For 10 films with (100) faces, the electron affinity and minimum direct gap were calculated with PW91 using VASP 6.6.1, and the results are collected below. All calculations used structures relaxed beforehand with PBEsol.

```
crystal        crystal structure   film  electron affinity (eV)  minimum direct gap (eV)
HgGeSe2(100)              Pmn2_1  7.8 Å                     5.0                      0.5
AlB2N3(100)                I-4m2  8.1 Å                     4.0                      1.4
SnO2(100)                 rutile  7.2 Å                     6.3                      1.8
LiAlBr4(100)                Cmmm  8.4 Å                     4.7                      1.5
SiGeN2O(100)                P2_1  9.6 Å                     3.9                      3.0
HfTiO4(100)                 C2/m  5.0 Å                     3.7                      2.4
GaIn2As3(100)              I-4m2  8.4 Å                     4.0                      0.9
In3SbP2(100)               I-4m2  8.6 Å                     4.0                      0.7
SiO2(100)               P4_12_12  5.0 Å                     3.0                      5.7
Sc2O3(100)                  C2/m  5.6 Å                     2.6                      3.8
```

The electron affinity is largest for SnO2(100), at 6.3 eV, and smallest for Sc2O3(100), at 2.6 eV. Across the table, a larger minimum direct gap generally occurs with a smaller electron affinity. Compared with In3SbP2(100), SnO2(100) has a larger minimum direct gap (1.8 eV versus 0.7 eV) and yet a larger electron affinity (6.3 eV versus 4.0 eV).